The following band gap, electron affinity and ionisation energy values were obtained from Quantum ESPRESSO calculations with PBE. The set comprised 8 films with (001) faces. Before these calculations, all structures were relaxed with PBEsol.

\begin{tabular}{lrrrrr}
\hline
crystal & crystal structure & film & band gap (eV) & electron affinity (eV) & ionisation energy (eV) \\
\hline
Ge(001) & diamond & 10.0 Å, H-capped & 1.093 & 3.62 & 4.715 \\
Si(001) & diamond & 10.9 Å, H-capped & 1.188 & 3.83 & 5.022 \\
BaH2(001) & Pnma & 7.8 Å & 2.687 & 1.03 & 3.712 \\
ZrO2(001) & P2\_1/c & 7.8 Å & 3.902 & 3.21 & 7.115 \\
LiAlO2(001) & P4\_12\_12 & 11.0 Å & 3.903 & 2.39 & 6.297 \\
CsCl(001) & rock salt & 10.4 Å & 4.731 & 1.08 & 5.810 \\
NaCl(001) & rock salt & 11.2 Å & 5.098 & 1.62 & 6.716 \\
LiCl(001) & rock salt & 12.8 Å & 5.931 & 1.12 & 7.053 \\
\hline
\end{tabular}

The band gap ranged from 1.093 eV for Ge(001) to 5.931 eV for LiCl(001). As a rule, where the ionisation energy was higher, the band gap was larger too. ZrO2(001) and CsCl(001) went against this trend. ZrO2(001) had the higher ionisation energy of the two (7.115 eV against 5.810 eV), yet its band gap was smaller: 3.902 eV against 4.731 eV. ZrO2(001) (7.115 eV) and LiCl(001) (7.053 eV) were nearly equal in ionisation energy. The band gap, however, was 3.902 eV for ZrO2(001) and 5.931 eV for LiCl(001).